The table lists formation energies for 9 crystals that contain sulfur, calculated with PBE in VASP. The column for mean atomic mass is computed from the formula alone.

```
crystal               formation energy (eV/atom)  mean atomic mass (u)
AlInS3 (R-3c)                            -0.6610                    48
MgZn5TeS5 (P3m1)                         -0.7543                    53
ZrHfTiS6 (P3m1)                          -1.1343                    57
NaScTeS (R3m)                            -1.4146                    57
GaCuSeS (I2_12_12_1)                     -0.5216                    61
HfSnS4 (P-4m2)                           -0.7332                    71
Cu2HgSnS4 (I-4)                          -0.2897                    72
Ga4TeSe2S (Cm)                           -0.3816                    75
Ge6Te3Se2S (C2)                          -0.1341                    84
```

A higher mean atomic mass mostly goes with a higher formation energy in this table. ZrHfTiS6 and AlInS3 do not follow this tendency. ZrHfTiS6 has the higher mean atomic mass (57 u against 48 u), but its formation energy is lower (-1.1343 eV/atom against -0.6610 eV/atom).